This entry collects volume per atom and band gap of 19 crystals of space group R3, each obtained with LDA in GPAW.

\begin{tabular}{lrr}
\hline
crystal & volume per atom (Å³) & band gap (eV) \\
\hline
Fe6RuOsC8 & 8.577 & 0.190 \\
Fe3RuC4 & 8.578 & 0.224 \\
Fe3OsC4 & 8.586 & 0.164 \\
Al3GaO6 & 8.723 & 4.910 \\
Zn2SiSnO6 & 9.527 & 2.400 \\
Al2GaInO6 & 9.637 & 3.353 \\
Li2TaNbO6 & 10.179 & 3.686 \\
Mg2HfGeO6 & 10.239 & 4.185 \\
Mn3FeSi4 & 10.769 & 0.000 \\
MgZnSn2O6 & 10.942 & 2.184 \\
MnCr3Si4 & 11.376 & 0.000 \\
MgZn4CdO6 & 11.876 & 0.915 \\
Y2GaInO6 & 12.361 & 2.975 \\
Ru4Si3Ge & 12.989 & 0.176 \\
Ni3SeS & 13.221 & 0.000 \\
Os4Si3Ge & 13.413 & 0.424 \\
Al2GaInS6 & 18.007 & 1.678 \\
ScAlGa2S6 & 18.093 & 0.848 \\
LuAlGa2S6 & 18.655 & 0.984 \\
\hline
\end{tabular}

In this set, volumes per atom and band gaps vary without any clear connection.

Measured band gaps are usually larger than those from LDA.